**Crystals of four elements: effective electron mass and minimum direct gap**

Using PBE in SIESTA, the effective electron mass and minimum direct gap were calculated for 17 crystals of four elements, and these values make up the table below. These calculations start from crystal structures which had been relaxed with LDA beforehand. It should be said that the mean atomic mass does not come from the calculations but simply from the formula of each crystal.

| crystal | structure | electron mass (mₑ) | minimum direct gap (eV) | mean atomic mass (u) |
|---|---|---|---|---|
| LuYTa2O8 | P2 | 1.8 | 4.388 | 62.81 |
| Cs2CdSe2O6 | R-3m | 0.6 | 4.179 | 57.47 |
| Ba4Zr3HfO12 | Im-3m | 0.5 | 3.320 | 59.67 |
| LaLuSc2O6 | P-3m1 | 0.9 | 3.131 | 49.98 |
| Na2H2SeO | Pm | 0.3 | 2.780 | 23.83 |
| NaLaSn2O6 | Pmm2 | 0.2 | 2.242 | 49.53 |
| LaSc2BiO6 | P-3m1 | 0.5 | 2.239 | 53.38 |
| KLaSn2O6 | P4/mmm | 0.2 | 2.132 | 51.14 |
| LiLaSn2O6 | Pmm2 | 0.2 | 2.092 | 47.93 |
| Sr2NbGaO6 | P4/mmm | 0.4 | 1.468 | 43.39 |
| Zn5CdHg2S8 | Pm | 0.2 | 1.352 | 68.56 |
| Ba2ScTaO6 | P4/mmm | 0.4 | 1.178 | 59.66 |
| ZrHfNi2Sn2 | R3m | 0.5 | 0.955 | 104.09 |
| Ga2In2N3F3 | R3 | 0.2 | 0.946 | 46.81 |
| AlIn4As2P3 | R3m | 0.1 | 0.763 | 72.90 |
| K5AuBiP | P6_3mc | 0.2 | 0.621 | 79.05 |
| Ge2SnTe2Se | P3m1 | 0.2 | 0.327 | 99.69 |

The minimum direct gap ranges from 0.327 eV for Ge2SnTe2Se, which has the smallest minimum direct gap, up to 4.388 eV for LuYTa2O8, which has the largest minimum direct gap. There is a tendency in the table for a larger minimum direct gap to go together with a larger effective electron mass, even if not every crystal fits it. NaLaSn2O6 does not follow this trend, however: its minimum direct gap is larger than that of ZrHfNi2Sn2 (2.242 eV against 0.955 eV), yet its effective electron mass, 0.2 mₑ, is smaller than the 0.5 mₑ of ZrHfNi2Sn2. Taking only the 11 crystals that contain oxygen, the mean minimum direct gap is 2.650 eV, while for the remaining crystals it is 0.827 eV.